Calculated values of net spin moment per atom and surface energy for 12 films that contain phosphorus are collected in the table. The calculations used PBEsol in GPAW.

```
crystal	crystal structure	film	net moment per atom (μB)	surface energy (J/m²)
Mn2P(10-10)	P-62m	20.8 Å	1.17	2.35
Mn2AsP(010)	Pmc2_1	5.9 Å	0.96	2.29
SrMn2P2(11-20)	P-3m1	5.7 Å	0.96	1.19
CaMn2P2(11-20)	P-3m1	5.6 Å	0.86	1.38
CsMn2P2(101)	I4/mmm	10.9 Å	0.86	1.00
Fe3NiP2(100)	Pmn2_1	7.0 Å	0.82	2.39
MnP(001)	Pnma	8.7 Å	0.79	2.45
LiCrPBr(11-20)	P3m1	5.3 Å	0.75	0.76
CsMnP(100)	P4/nmm	9.5 Å	0.69	0.58
NbMnP(010)	Pnma	5.4 Å	0.61	2.93
Nb2MnCrP2(100)	Pmn2_1	7.0 Å	0.53	2.79
CeRuPO(100)	P4/nmm	6.0 Å	0.10	1.78
```

Comparing the net spin moment per atom with the surface energy row by row gives no clear pattern. At the top of the range, Mn2P(10-10) reaches a net spin moment per atom of 1.17 μB. At the bottom stands CeRuPO(100) with 0.10 μB. Taking the 9 crystals that contain manganese as one group, their mean net spin moment per atom is 0.83 μB, against 0.56 μB for the rest.